### Effective hole mass, minimum direct gap and volume per atom: results for crystals of three elements

Here are the calculated effective hole mass, minimum direct gap and volume per atom of 8 crystals of three elements. Method: PBEsol, run in Quantum ESPRESSO. Unlike the other columns, the mean atomic mass follows directly from the formula.

```
crystal	hole mass (mₑ)	minimum direct gap (eV)	mean atomic mass (u)	volume per atom (Å³)
Na2Cd3Te4 (P-43m)	0.25	0.89	99.29	33.62
ZnCd3Se4 (Cm)	0.17	0.57	89.81	26.69
CdPb3S4 (R-3m)	0.29	0.51	107.78	24.04
NaTaS3 (R3c)	0.80	0.79	60.02	20.71
AlGa5P6 (C222)	0.23	1.50	46.79	20.15
RbHO (P2_1/m)	1.87	3.26	34.16	16.43
MgWO4 (Cmcm)	1.43	4.70	45.36	13.23
LiInO2 (P-6m2)	0.94	1.04	38.44	12.16
```

A larger volume per atom tends to go with a higher mean atomic mass. Na2Cd3Te4 and CdPb3S4 break the trend. With 33.62 Å³, the volume per atom of Na2Cd3Te4 is larger than the 24.04 Å³ of CdPb3S4. The mean atomic mass of Na2Cd3Te4 is lower, though: 99.29 u against 107.78 u.